Calculations with r2SCAN in VASP 6.6.1 give the band gap on the k-point mesh and net spin moment per atom of the 14 crystals that contain sodium listed in the table below. All crystal structures were first relaxed with a different method, namely PBE+U, and then used in these calculations. Gaps under 0.1 eV are given as zero.

```
crystal       structure  gap on the k-point mesh (eV)  net moment per atom (μB)
Na4Tl2Fe3O6        C2/c                           0.3                      0.00
NaMn2TlF7          Imm2                           0.1                      0.82
Na2Mn2O3       P4_32_12                           0.9                      0.00
Na2NiC2O6           R-3                           2.9                      0.00
NaV2SbO6           P4mm                           1.4                      0.00
NaV6Cu2O12          P-3                           0.0                      0.43
Na3Ni2SbO6         C2/m                           2.3                      0.33
NaYV3O8            P3m1                           0.3                      0.23
Na2CdFeF7          Imma                           2.5                      0.00
NaNiAgO2         Cmc2_1                           0.8                      0.00
NaMgCoF6             C2                           1.0                      0.15
NaCr3O6              Cc                           0.0                      0.70
Na2MnCr2O7      P-42_1m                           0.0                      0.58
Na11Li3Mn2O9         P3                           0.8                      0.40
```

If we separate the 4 crystals that contain manganese from the rest, the mean net spin moment per atom is 0.45 μB in the first group and 0.18 μB in the second. The net spin moment per atom tends to run against the band gap on the k-point mesh. Crystals whose band gap on the k-point mesh is larger mostly show a smaller net spin moment per atom, though not in every case. Exceptions exist, and Na3Ni2SbO6 and Na4Tl2Fe3O6 provide one. Although Na3Ni2SbO6 has the larger band gap on the k-point mesh of the two, 2.3 eV against 0.3 eV, its net spin moment per atom of 0.33 μB is larger than that of Na4Tl2Fe3O6, 0.00 μB.

A word of caution is in order: the calculations do not establish that each of these crystals can be made, and some of them exist only on paper.